# Maximum atomic spin moments across crystals that contain gold

What follows are the calculated maximum atomic spin moments of 10 crystals that contain gold. The method was r2SCAN, and the program was VASP. These calculations start from structures relaxed with PBE. Unlike the other columns, the mean atomic mass is not a calculated value. It is read off the formula.

```
crystal,mean atomic mass (u),max. spin moment of an atom (μB)
V2FeAuO7 (C2),42.4,4.10
MnAl4Au (I422),60.0,2.79
ScMnAu2O4 (P-3m1),69.7,3.94
CrAuS2 (R-3m),78.3,3.03
CrAuS2 (P-3m1),78.3,3.07
Mn2Ni3Au3 (P-4m2),109.6,4.10
NiAgAuPd (Cm),117.5,0.87
MnAu (CsCl type),126.0,4.18
FeNiAu2 (P4/mmm),127.1,3.23
Au6Pt6WMo3 (I4mm),176.5,2.88
```

The maximum atomic spin moment and the mean atomic mass do not follow each other in any obvious way. The maximum atomic spin moment spans a range from 0.87 μB for NiAgAuPd to 4.18 μB for MnAu. The 4 crystals that contain manganese have a mean maximum atomic spin moment of 3.75 μB. The others average 2.86 μB. The maximum atomic spin moment barely separates V2FeAuO7 (4.10 μB) from MnAu (4.18 μB). The mean atomic mass does, at 42.4 u and 126.0 u.